Computed values: work function and density of states near the Fermi level of films with (100) faces

Below are 13 films with (100) faces. For each, the work function and density of states near the Fermi level were calculated. The calculations used PBE in Quantum ESPRESSO. All structures had first been relaxed with PBEsol.

| crystal | crystal structure | film | work function (eV) | DOS within 0.2 eV of the Fermi level (states/eV per atom) |
|---|---|---|---|---|
| Cr3SbP2(100) | – | 8 Å, Sb at the surface | 4.438 | 1.082 |
| ZrSi(100) | Pnma | 3.5 Å | 3.056 | 0.874 |
| NbVS4(100) | Cmmm | 16.4 Å | 5.256 | 0.731 |
| RuO2(100) | rutile | 11.2 Å | 5.625 | 0.582 |
| TiSi(100) | Pnma | 9.7 Å | 2.963 | 0.562 |
| NbVO4(100) | I-4m2 | 7.7 Å | 4.353 | 0.500 |
| NiAs2(100) | Pnnm | 7.1 Å | 4.780 | 0.494 |
| CoCuSi2(100) | Pmn2_1 | 10.2 Å | 4.719 | 0.453 |
| V3B4(100) | Immm | 7.4 Å | 4.549 | 0.435 |
| Sn4Pb(100) | I-4m2 | 7.0 Å | 4.026 | 0.402 |
| MgAg3(100) | I4/mmm | 10.2 Å | 3.960 | 0.389 |
| PdPtSi2(100) | Pmn2_1 | 7.1 Å | 4.806 | 0.384 |
| ZnCu2(100) | I4/mmm | 5.3 Å | 4.320 | 0.322 |

The density of states near the Fermi level and the work function are not clearly related here. For Cr3SbP2(100), the density of states near the Fermi level is 1.082 states/eV per atom. No other crystal here reaches that. At the other end stands ZnCu2(100), with 0.322 states/eV per atom.